For 16 crystals that contain tungsten, we calculated the effective hole mass and minimum direct gap with rev-vdW-DF2, using Quantum ESPRESSO. The results are collected in the table below.

```
crystal            hole mass (mₑ)  minimum direct gap (eV)
W2Mo2Se7S (P3m1)            1.195                    0.796
W2Mo2TeSe7 (P3m1)           1.486                    0.857
W4Te5Se3 (Pm)               1.097                    0.867
W2TeSe3 (Pmn2_1)            0.998                    1.002
W4Se7S (P3m1)               1.068                    1.083
W2TeSe3 (P3m1)              1.029                    1.117
WS3 (P-42_1m)               1.068                    1.119
W4TeSe6S (Cm)               0.988                    1.200
W4SeS7 (P3m1)               0.888                    1.367
WSe2 (P6_3/mmc)             0.896                    1.516
W3MoS8 (Imm2)               0.720                    1.524
WS2 (R3m)                   0.681                    1.876
WMoO6 (P2_1/m)              1.735                    1.973
WMoO6 (Pmn2_1)              1.815                    2.181
WMo3O12 (Pm)                1.742                    2.256
WMo3O12 (Cm)                1.795                    2.466
```

We see no clear connection between the effective hole mass and the minimum direct gap among these crystals. The largest effective hole mass belongs to WMoO6 (Pmn2_1), at 1.815 mₑ. The smallest belongs to WS2, at 0.681 mₑ. The mean effective hole mass is 1.772 mₑ among the 4 crystals that contain oxygen and 1.010 mₑ among all others.